The table lists the minimum direct gaps of 11 crystals of space group I-4, calculated with HSE06@PBE in GPAW 26.7.0. The crystal structures were relaxed beforehand, with PBEsol. A note on the mass column. No calculation is needed for it. It comes from the chemical formula alone.

| crystal | mean atomic mass (u) | minimum direct gap (eV) |
|---|---|---|
| In2HgTe4 | 134.4 | 1.1 |
| Ga2HgTe4 | 121.5 | 1.5 |
| Al2HgTe4 | 109.3 | 1.9 |
| Cd4HgSe5 | 104.5 | 1.1 |
| ZnAl2Te4 | 90.0 | 2.4 |
| NaLiGa2Te4 | 85.0 | 2.4 |
| ZnCdCl4 | 53.3 | 5.0 |
| MgAg2SiS4 | 49.5 | 3.1 |
| Ge5SnN8 | 42.4 | 2.8 |
| ZnSO4 | 26.9 | 7.1 |
| ZrSi4C5 | 26.4 | 2.7 |

A rough rule holds in this set. A larger minimum direct gap tends to come with a lower mean atomic mass. Treat it as a tendency only. Not every pair follows the trend. For ZnCdCl4 the minimum direct gap is 5.0 eV and the mean atomic mass is 53.3 u. For ZrSi4C5 they are 2.7 eV and 26.4 u. So ZnCdCl4 has the larger minimum direct gap, but its mean atomic mass is higher.